Crystals of four elements: formation energy and volume per atom

Listed here are 16 crystals of four elements with their formation energy and volume per atom, each obtained from a rev-vdW-DF2 calculation in VASP 6.6.1. Whether each of these crystals can actually be made is not shown by such calculations. Some of them exist only on paper.

```
crystal,structure,formation energy (eV/atom),volume per atom (Å³)
ZrPtSe2S2,Pm,-0.9104,21.794
Sr2Zr2Te3Se3,Amm2,-1.2808,30.494
NiRhAs2Se6,C2,-0.1833,21.829
Mn2TeSeS2,Pm,-0.5089,19.876
SnPbCO,R3m,0.0373,19.180
GaB7As4N4,Pmm2,-0.0673,13.592
CdPbSeS,Amm2,-0.3977,25.171
Zr2Hf2C3N,R-3m,-1.2927,12.484
WMoTe3Se,P2_1/m,-0.2556,24.316
Hf4Ge3Sn2C3,P3m1,0.2502,20.241
Al2Ga3P2N3,R3m,-0.4443,14.793
In3GeSbSe7,P3m1,-0.4004,25.378
CrWP2Cl2,P-6m2,-0.0450,16.274
Mo4Te6SeS,Pm,-0.3875,23.877
Pt2Si3Sn2C3,R3m,0.0965,14.989
Sb4As2TeSe3,Cm,-0.1317,27.254
```

Across these crystals, formation energy does not follow volume per atom in any obvious way. For the rest of the table the mean volume per atom is 22.359 Å³, whereas the 3 crystals that contain nitrogen average 13.623 Å³. For Mn2TeSeS2 and Hf4Ge3Sn2C3, the volume per atom is about the same (19.876 Å³, 20.241 Å³), while the formation energy differs clearly (-0.5089 eV/atom, 0.2502 eV/atom). Ranked by volume per atom, Sr2Zr2Te3Se3 stands at the top with 30.494 Å³ and Zr2Hf2C3N at the bottom with 12.484 Å³.